This brief covers 6 crystals that contain gallium. Their effective electron mass and band gap were calculated with r2SCAN, run in the unnamed code. All structures were relaxed with PBEsol before these calculations. Unlike the other columns, the mean atomic mass comes from the formula alone.

```json
[
  {"crystal": "Al2GaInSe6 (Cm)", "electron mass (mₑ)": 0.2, "band gap (eV)": 0.94, "mean atomic mass (u)": 71.2},
  {"crystal": "AlGaInN3 (P3m1)", "electron mass (mₑ)": 0.2, "band gap (eV)": 1.22, "mean atomic mass (u)": 42.3},
  {"crystal": "GaInCdO4 (R3m)", "electron mass (mₑ)": 0.2, "band gap (eV)": 1.22, "mean atomic mass (u)": 51.6},
  {"crystal": "Ga2Se3 (P6_122)", "electron mass (mₑ)": 0.2, "band gap (eV)": 1.68, "mean atomic mass (u)": 75.3},
  {"crystal": "InGaZnO4 (R3m)", "electron mass (mₑ)": 0.2, "band gap (eV)": 1.74, "mean atomic mass (u)": 44.8},
  {"crystal": "Y4AlGaIn4N10 (Pm)", "electron mass (mₑ)": 0.2, "band gap (eV)": 1.93, "mean atomic mass (u)": 52.6}
]
```

Sorting by mean atomic mass does not bring the band gap into any clear order. Compare GaInCdO4 and Y4AlGaIn4N10: close in mean atomic mass (51.6 u, 52.6 u), they are well apart in band gap (1.22 eV, 1.93 eV). Of all the entries, Y4AlGaIn4N10 has the largest band gap, at 1.93 eV. The smallest band gap, 0.94 eV, is found for Al2GaInSe6.